Here are the calculated minimum optical phonon frequency, mean nearest-neighbour distance and bulk modulus for 13 crystals of space group Cm, obtained with SevenNet-0 in SevenNet.

| crystal | min. optical phonon at Γ (cm⁻¹) | mean nearest-neighbour distance (Å) | bulk modulus (GPa) |
|---|---|---|---|
| Cd7HgSe8 | 27.33 | 2.6909 | 43.9 |
| W2MoSi3Ge3 | 68.01 | 2.6485 | 180.5 |
| Cd4TeSeS2 | 34.89 | 2.6343 | 42.4 |
| Ni3Sn3Bi | 60.90 | 2.6341 | 91.6 |
| Si3GeSn6 | 39.20 | 2.5881 | 50.4 |
| Al4Sb3As | 57.12 | 2.5861 | 52.2 |
| Cd7HgS8 | 30.87 | 2.5752 | 51.3 |
| Co2CuRu | 96.13 | 2.5075 | 182.5 |
| Al3GaS6 | 63.10 | 2.3084 | 73.3 |
| Hf8C3N3 | 72.58 | 2.2506 | 206.4 |
| Mg5SnO6 | 79.03 | 2.0133 | 73.8 |
| HfGeSn2O8 | 65.83 | 1.9941 | 151.0 |
| YAlGa2O6 | 79.11 | 1.9097 | 137.5 |

Crystals with a higher minimum optical phonon frequency mostly have a higher bulk modulus as well, though not without exceptions. An exception is Mg5SnO6: its minimum optical phonon frequency is higher than that of HfGeSn2O8 (79.03 cm⁻¹ against 65.83 cm⁻¹), yet its bulk modulus is lower (73.8 GPa against 151.0 GPa).